# Point defects in crystals that contain sulfur: distance to the site's neighbours and change in volume per atom

Calculated values of distance to the site's neighbours and change in volume per atom for 13 point defects in crystals that contain sulfur follow. Method: PBE. Program: GPAW 26.7.0.

```json
[
  {"crystal": "Mg2Zn3CdS6", "crystal structure": "P3m1", "defect": "5.56% P", "mean distance to neighbours (Å)": 2.36, "change in volume (%)": 0.201},
  {"crystal": "NaLiMn2S4", "crystal structure": "Pmm2", "defect": "6.25% As", "mean distance to neighbours (Å)": 2.45, "change in volume (%)": 0.766},
  {"crystal": "Zn3Cd2Se2S3", "crystal structure": "R3m", "defect": "As-doped, cell of 30 atoms", "mean distance to neighbours (Å)": 2.46, "change in volume (%)": 0.971},
  {"crystal": "Cd3Se2S", "crystal structure": "P-3m1", "defect": "Al-doped, cell of 24 atoms", "mean distance to neighbours (Å)": 2.68, "change in volume (%)": -1.278},
  {"crystal": "ZnS", "crystal structure": "P3m1", "defect": "12.5% Cl", "mean distance to neighbours (Å)": 2.68, "change in volume (%)": 4.100},
  {"crystal": "ScTlS2", "crystal structure": "P6_3/mmc", "defect": "25% Sn", "mean distance to neighbours (Å)": 2.71, "change in volume (%)": 1.951},
  {"crystal": "ZnCdSeS", "crystal structure": "P3m1", "defect": "25% Br", "mean distance to neighbours (Å)": 2.73, "change in volume (%)": 6.453},
  {"crystal": "AgBS2", "crystal structure": "I-42d", "defect": "12.5% Pb", "mean distance to neighbours (Å)": 2.76, "change in volume (%)": 2.217},
  {"crystal": "MgZn2SeS2", "crystal structure": "P3m1", "defect": "I-doped, +1.5% biaxial strain in the (0001) plane, cell of 24 atoms", "mean distance to neighbours (Å)": 2.85, "change in volume (%)": 2.387},
  {"crystal": "CeAsS", "crystal structure": "P4/nmm", "defect": "25% Se", "mean distance to neighbours (Å)": 2.92, "change in volume (%)": 2.182},
  {"crystal": "Pb6Se5S", "crystal structure": "C2/m", "defect": "10% P", "mean distance to neighbours (Å)": 2.95, "change in volume (%)": -1.830},
  {"crystal": "Ba3SrS4", "crystal structure": "Pm-3m", "defect": "Mg-doped, cell of 32 atoms", "mean distance to neighbours (Å)": 3.13, "change in volume (%)": 0.460},
  {"crystal": "SnPbSeS", "crystal structure": "Pmm2", "defect": "Bi-doped, cell of 32 atoms", "mean distance to neighbours (Å)": 3.14, "change in volume (%)": 1.881}
]
```

In this set, the distance to the site's neighbours is no guide to the change in volume per atom.